# Computed formation energy and density of states near the Fermi level for crystals of space group P2/m

The following table holds formation energy and density of states near the Fermi level of 9 crystals of space group P2/m, as computed with PBE in Quantum ESPRESSO. The column of mean atomic mass comes from the chemical formula alone.

```json
[
  {"crystal": "BaCaSi4", "formation energy (eV/atom)": -0.35, "mean atomic mass (u)": 48.29, "DOS within 0.2 eV of the Fermi level (states/eV per atom)": 0.19},
  {"crystal": "Cu5Pt", "formation energy (eV/atom)": -0.07, "mean atomic mass (u)": 85.47, "DOS within 0.2 eV of the Fermi level (states/eV per atom)": 0.32},
  {"crystal": "Ni2PtSi4Ge", "formation energy (eV/atom)": -0.25, "mean atomic mass (u)": 62.18, "DOS within 0.2 eV of the Fermi level (states/eV per atom)": 0.36},
  {"crystal": "Mn5Pd3Pt2", "formation energy (eV/atom)": -0.28, "mean atomic mass (u)": 98.41, "DOS within 0.2 eV of the Fermi level (states/eV per atom)": 0.40},
  {"crystal": "LaAlAu3Ge", "formation energy (eV/atom)": -0.56, "mean atomic mass (u)": 138.24, "DOS within 0.2 eV of the Fermi level (states/eV per atom)": 0.40},
  {"crystal": "ZnGaHgSb2", "formation energy (eV/atom)": 0.14, "mean atomic mass (u)": 115.84, "DOS within 0.2 eV of the Fermi level (states/eV per atom)": 0.42},
  {"crystal": "HfWMo2N4", "formation energy (eV/atom)": -0.61, "mean atomic mass (u)": 76.28, "DOS within 0.2 eV of the Fermi level (states/eV per atom)": 0.45},
  {"crystal": "W3Mo", "formation energy (eV/atom)": 0.00, "mean atomic mass (u)": 161.87, "DOS within 0.2 eV of the Fermi level (states/eV per atom)": 0.48},
  {"crystal": "Mn3Co2Pt5", "formation energy (eV/atom)": -0.25, "mean atomic mass (u)": 125.81, "DOS within 0.2 eV of the Fermi level (states/eV per atom)": 0.82}
]
```

We see a general tendency for a higher density of states near the Fermi level to go with a higher mean atomic mass. HfWMo2N4 and LaAlAu3Ge do not fit the tendency. With the higher density of states near the Fermi level (0.45 states/eV per atom against 0.40 states/eV per atom), HfWMo2N4 still has the lower mean atomic mass (76.28 u against 138.24 u).